Crystals of space group R3m: mean nearest-neighbour distance and band gap

Calculated values of mean nearest-neighbour distance and band gap are given for 13 crystals of space group R3m. The calculations used r2SCAN+D3(BJ)-ATM in the unnamed code.

```
crystal    mean nearest-neighbour distance (Å)  band gap (eV)
RbBrO3                                   1.940          4.330
RbKNb2O6                                 2.067          2.836
ZnAlInO4                                 1.941          2.435
ZnAlAsSe                                 2.423          2.054
GaS                                      2.327          1.940
K4CdAsP                                  2.930          1.106
MoS2                                     2.402          1.039
ZnCdO2                                   2.010          0.371
ZnGaSbS                                  2.426          0.241
GaInBiAs                                 2.569          0.000
CdSnAsP                                  2.525          0.000
AlGaTeSe2                                2.596          0.000
GaSbTeSe2                                2.752          0.000
```

The largest mean nearest-neighbour distance belongs to K4CdAsP and the smallest mean nearest-neighbour distance to RbBrO3. As a tendency, a larger band gap goes with a smaller mean nearest-neighbour distance. Compare ZnAlAsSe with ZnCdO2: the band gap is 2.054 eV against 0.371 eV, so larger for ZnAlAsSe, while the mean nearest-neighbour distance of ZnAlAsSe is larger, 2.423 Å against 2.010 Å.